The table below lists the lattice parameter a and effective hole mass of 8 crystals of space group R3 that contain sulfur. All values were calculated with PBE in SIESTA.

```
crystal     a (Å)  hole mass (mₑ)
KLiTa2S6   6.6733            1.08
ScAl2GaS6  6.2477            0.85
TiZnSb2S6  6.7033            0.62
TiCdSb2S6  6.8042            0.62
Na2TaNbS6  6.7164            0.92
Li2TaNbS6  6.3272            0.73
LuAl2GaS6  6.3310            0.91
AlGaIn2S6  6.4556            0.70
```

TiCdSb2S6 had the largest lattice parameter a of all the crystals, 6.8042 Å, whereas the lattice parameter a of ScAl2GaS6 was the smallest, 6.2477 Å. The effective hole mass and the lattice parameter a did not appear to be related in any clear way. The 3 crystals that contain gallium had a mean lattice parameter a of 6.3448 Å, while the mean for the remaining crystals was 6.6449 Å.